Each row of the table corresponds to one of 16 films with (001) faces and gives its mean nearest-neighbour distance and surface energy. The values were calculated with rigid-ion Morse using LAMMPS 22 Jul 2025.

| crystal | crystal structure | film | mean nearest-neighbour distance (Å) | surface energy (J/m²) |
|---|---|---|---|---|
| SrO(001) | rock salt | 12.8 Å | 2.573 | 0.59 |
| MgO(001) | rock salt | 17.0 Å | 2.117 | 1.11 |
| ZnSnO3(001) | C2/m | 5.9 Å | 1.955 | 1.07 |
| Li2O(001) | Pnma | 5.8 Å | 1.935 | 0.83 |
| LiAlO2(001) | P4_12_12 | 14.1 Å | 1.756 | 2.00 |
| MnO(001) | rock salt | 8.9 Å | 2.219 | 0.96 |
| MgSiO3(001) | C2/m | 16.7 Å | 1.680 | 1.59 |
| MgSnO3(001) | C2/m | 6.0 Å | 1.976 | 1.06 |
| SrMgO2(001) | Pnma | 16.3 Å | 2.131 | 1.13 |
| TiO2(001) | C2/m | 12.5 Å | 1.826 | 0.66 |
| Ba2SnO4(001) | I4/mmm | 20.2 Å | 2.260 | 0.62 |
| BaO(001) | rock salt | 11.2 Å | 2.751 | 0.58 |
| GeSnO4(001) | P-42_1m | 18.3 Å | 1.904 | 2.83 |
| Mg2ZnO3(001) | C2/m | 17.0 Å | 2.059 | 1.58 |
| GdScO3(001) | Pnma | 10.9 Å | 2.134 | 1.45 |
| CaO(001) | rock salt | 9.6 Å | 2.387 | 0.81 |

The mean nearest-neighbour distance is largest for BaO(001), with 2.751 Å, and smallest for MgSiO3(001), with 1.680 Å. In general, the surface energy runs against the mean nearest-neighbour distance: where the mean nearest-neighbour distance is larger, the surface energy is usually lower. One departure from this trend is GdScO3(001): its mean nearest-neighbour distance of 2.134 Å is larger than that of TiO2(001) (1.826 Å), yet its surface energy, 1.45 J/m², is higher than the 0.66 J/m² of TiO2(001). A close match in mean nearest-neighbour distance does not imply a close match in surface energy, as the comparison of Li2O(001) and GeSnO4(001) shows: their mean nearest-neighbour distances are 1.935 Å and 1.904 Å, their surface energies 0.83 J/m² and 2.83 J/m².